## Maximum zone-centre phonon frequency without LO shift, minimum optical phonon frequency, elastic constant C11 and Young's modulus for a set of crystals that contain strontium

Below are the maximum zone-centre phonon frequency without LO shift, minimum optical phonon frequency, elastic constant C11 and Young's modulus of 14 crystals that contain strontium. All values were calculated with MACE-MPA-0+D3(BJ), using MACE.

```
crystal     structure  max. phonon at Γ, no LO shift (cm⁻¹)  min. optical phonon at Γ (cm⁻¹)  C11 (GPa)  Young's modulus (GPa)
SrCa2Se3        P-3m1                                 254.3                            83.80      94.34                     83
Sr6SnPbO2      P4/mmm                                 335.4                            63.28      93.02                     92
SrCa2S3         P-3m1                                 312.9                           103.63     107.52                     96
Sr2YFeO6        Fm-3m                                 665.3                          -141.74     223.60                    157
Ba2SrTi3O9       P3m1                                 792.1                           100.71     272.44                    171
Sr2LuFeO6       Fm-3m                                 648.6                          -123.05     230.62                    173
Sr3HfSnO7        I4mm                                 716.8                            52.20     272.74                    197
Sr3HfGeO7        I4mm                                 716.4                            68.41     269.58                    210
Sr2ZrSnO6        P4/m                                 723.6                            49.02     233.64                    217
SrCaHf2O6      P4/mmm                                 846.8                          -134.19     356.99                    232
BaSr2Hf3O9      P-3m1                                 810.9                          -122.17     297.67                    250
Sr2HfGeO6       Fm-3m                                 804.0                          -100.48     317.73                    263
BaSr2Ti3O9      P-3m1                                 795.6                          -118.81     335.01                    280
SrZrAl2O6      P4/mmm                                 843.6                          -205.67     345.46                    327
```

Highest value of elastic constant C11: SrCaHf2O6, 356.99 GPa. Lowest value: Sr6SnPbO2, 93.02 GPa. The elastic constant C11 and the maximum zone-centre phonon frequency without LO shift tend to rise together. BaSr2Ti3O9 and BaSr2Hf3O9 run against this tendency. BaSr2Ti3O9 has the higher elastic constant C11, 335.01 GPa against 297.67 GPa, but its maximum zone-centre phonon frequency without LO shift, 795.6 cm⁻¹, is lower than the 810.9 cm⁻¹ of BaSr2Hf3O9. Of the crystals in the table, 5 contain hafnium. Their mean elastic constant C11 is 302.94 GPa, against 215.07 GPa for the remaining ones. Imaginary phonon frequencies are listed in the table as negative numbers. Where one occurs, the structure is unstable in the given form.